Calculations with HSE06 in the unnamed code gave lattice parameter c and minimum optical phonon frequency for 9 crystals of space group I4/mmm that contain oxygen, as tabulated below.

```
crystal    c (Å)  min. optical phonon at Γ (cm⁻¹)
SiPb2O4  13.6540                             -102
Sb2SeO2  11.7628                             -110
Ba2SnO4  13.2612                               87
Ca2SiO4  11.6246                              198
Zr2N2O   11.0126                              176
Cd2SiO4  11.7396                               98
Ba2GeO4  13.0341                              102
P2SeO2   10.5750                             -472
As2SeO2  11.0805                             -254
```

At the top of the minimum optical phonon frequency range is Ca2SiO4 with 198 cm⁻¹. At the bottom is P2SeO2 with -472 cm⁻¹. In this table, lattice parameter c and minimum optical phonon frequency show no clear relation. Zr2N2O and As2SeO2 have nearly the same lattice parameter c, 11.0126 Å and 11.0805 Å, but clearly different minimum optical phonon frequency: 176 cm⁻¹ against -254 cm⁻¹. Averaged over the 3 crystals that contain selenium, minimum optical phonon frequency is -279 cm⁻¹. Over the other crystals it is 93 cm⁻¹.

A negative value in the phonon column marks an imaginary frequency. This means the structure does not hold in this form.